Computed values for crystals of three elements: Young's modulus and Poisson's ratio

Calculated Young's modulus and Poisson's ratio are given for 9 crystals of three elements. The calculations were done with CHGNet 0.3.0+D3(BJ) in the chgnet package.

| crystal | Young's modulus (GPa) | Poisson's ratio |
|---|---|---|
| Cd4Te3S (P-43m) | 4 | 0.4862 |
| Mg2SeS (R3m) | 14 | 0.4461 |
| Cd4TeS3 (P-43m) | 22 | 0.4300 |
| Hg2SeS (R3m) | 26 | 0.4181 |
| BiIO (P4/nmm) | 30 | 0.3647 |
| BiBrO (P4/nmm) | 35 | 0.2874 |
| Zn2SeS (R3m) | 42 | 0.4178 |
| Al2SeS (P-3m1) | 46 | 0.3598 |
| HfWO5 (Cc) | 127 | 0.2673 |

On the whole, the Young's modulus is lower in crystals whose Poisson's ratio is higher. The trend is not without exceptions. Zn2SeS is an exception. Its Poisson's ratio is higher than that of BiIO (0.4178 against 0.3647). Yet its Young's modulus, 42 GPa, is higher than that of BiIO, 30 GPa. A mean Poisson's ratio of 0.4263 is obtained for the 6 crystals that contain sulfur. The remaining crystals give 0.3065. Of all entries, the Poisson's ratio of Cd4Te3S is highest (0.4862). That of HfWO5 is lowest (0.2673).